**Computed densities for crystals that contain hydrogen**

The table lists the densities of 7 crystals that contain hydrogen, as calculated with PBE in VASP. The mean atomic mass was obtained from the formula, not from the calculations.

```
crystal          structure  mean atomic mass (u)  density (g/cm³)
Al2H                I4/mcm                    18             2.53
Na3GeBH2            P4/mmm                    22             1.92
K2H            cubic Laves                    26             0.87
Zn3BH3               P-6m2                    30             4.53
CsH3                    P1                    34             2.84
MoPbH3    cubic perovskite                    61             9.40
Pb4H                 Pm-3m                   166            10.44
```

- The density is highest for Pb4H and lowest for K2H, with values of 10.44 g/cm³ and 0.87 g/cm³ respectively.
- In general, the density is higher where the mean atomic mass is higher.
- An exception is seen for K2H and Al2H: K2H has the higher mean atomic mass of the two (26 u against 18 u), yet its density is lower (0.87 g/cm³ against 2.53 g/cm³).
- K2H is less dense than Al2H although its atoms are heavier. This is explained by the room they take up: the volume per atom is 50.2 Å³ for K2H against 12.0 Å³ for Al2H. Since density is mean atomic mass divided by volume per atom, the larger volume outweighs the heavier atoms.